## Calculated elastic constant C44 and mean nearest-neighbour distance of crystals of two elements

The table gives the elastic constant C44 and mean nearest-neighbour distance calculated for 7 crystals of two elements. The calculations were performed with UPET 0.3.1 at the PET-OMAD-S level.

```
crystal,structure,C44 (GPa),mean nearest-neighbour distance (Å)
Mg3Sn,Cu3Au type,32.8,3.13
LiSb,P4/mmm,6.5,3.07
Ag2Bi,R-3m,23.1,2.89
CuMo3,Cu3Au type,119.0,2.72
GaPd,CsCl type,50.7,2.65
GaN,rock salt,223.3,2.11
CrB,I4_1/amd,199.8,1.95
```

A higher elastic constant C44 is generally accompanied by a smaller mean nearest-neighbour distance, although the trend is not strict. An exception is found for Mg3Sn and LiSb. The elastic constant C44 of Mg3Sn is higher (32.8 GPa against 6.5 GPa), yet its mean nearest-neighbour distance is larger (3.13 Å against 3.07 Å). Of all entries, GaN shows the highest elastic constant C44 (223.3 GPa) and LiSb the lowest (6.5 GPa).